### Fermi velocity and density of states near the Fermi level of crystals of two elements

Below are calculated Fermi velocity and density of states near the Fermi level for 18 crystals of two elements. Method: vdW-DF, program: SIESTA. All structures come from an earlier relaxation with PBEsol.

```
crystal   structure  mean Fermi velocity (×10⁵ m/s)  DOS within 0.2 eV of the Fermi level (states/eV per atom)
CoSi      CsCl type                             2.5                                                        0.9
Fe3Ni    Cu3Au type                             2.6                                                        1.3
Ni3Pd          R-3m                             2.6                                                        1.6
FeNi3          R-3m                             2.8                                                        1.2
CoNi2     CdI2 type                             3.1                                                        1.2
CoRu      CsCl type                             3.2                                                        1.7
CoPd         P4/mmm                             3.3                                                        1.2
CrFe2         P-3m1                             3.5                                                        1.0
VNi2           Immm                             3.6                                                        0.8
CoRu           R-3m                             4.1                                                        1.4
WGe2         I4/mmm                             4.7                                                        0.3
VPt2           Immm                             4.7                                                        0.7
FeNi         P4/mmm                             4.7                                                        0.6
WAs2         I4/mmm                             5.5                                                        0.7
PdSi           Pmmn                             7.5                                                        0.3
TaN       rock salt                            10.0                                                        0.4
ZrN       rock salt                            10.3                                                        0.3
ZnAu      NiAs type                            11.4                                                        0.2
```

As a rule, though with exceptions, the density of states near the Fermi level is lower where the Fermi velocity is higher. This does not hold for CoRu (R-3m) and CoSi, though: the Fermi velocity of CoRu (R-3m) is higher (4.1 ×10⁵ m/s compared with 2.5 ×10⁵ m/s), yet its density of states near the Fermi level is higher than that of CoSi (1.4 states/eV per atom compared with 0.9 states/eV per atom). The highest Fermi velocity belongs to ZnAu (11.4 ×10⁵ m/s), the lowest to CoSi (2.5 ×10⁵ m/s). Splitting the table: 6 crystals contain nickel, and their mean Fermi velocity is 3.2 ×10⁵ m/s, against 5.9 ×10⁵ m/s for the remaining ones.